## Crystals that contain antimony: band gap, refractive index at 193 nm, volume per atom and formation energy

The table below lists the band gap, refractive index at 193 nm, volume per atom and formation energy of 9 crystals that contain antimony, calculated with r2SCAN in VASP.

```
crystal,structure,band gap (eV),refractive index at 193 nm,volume per atom (Å³),formation energy (eV/atom)
GaBSbAs,Pmm2,0.0,1.3,20.6,0.104
Ba2BiSbO6,R-3,2.3,2.2,15.7,-2.294
BaHfSb2O8,P-3m1,3.1,2.0,17.8,-2.288
ScAg2SbS4,P2/m,0.5,1.5,20.3,-0.801
In3SbAsP,Pm,0.0,1.0,29.7,-0.302
Sc2In2Sb3F3,C2,0.0,1.0,25.6,-1.722
Al3B3SbP2N3,P31m,0.9,2.5,12.3,-0.691
GaInSbAs,Pmm2,0.0,1.0,28.7,-0.282
CuSiSbS,R3m,0.4,1.8,21.9,-0.213
```

A mean refractive index at 193 nm of 1.0 holds for the 3 crystals that contain indium, against 1.9 for all others. Across the table, refractive index at 193 nm and volume per atom tend to move in opposite directions: where the refractive index at 193 nm is higher, the volume per atom is mostly smaller. This does not hold for CuSiSbS and GaBSbAs. The refractive index at 193 nm of CuSiSbS is higher (1.8 against 1.3), while its volume per atom is larger (21.9 Å³ against 20.6 Å³).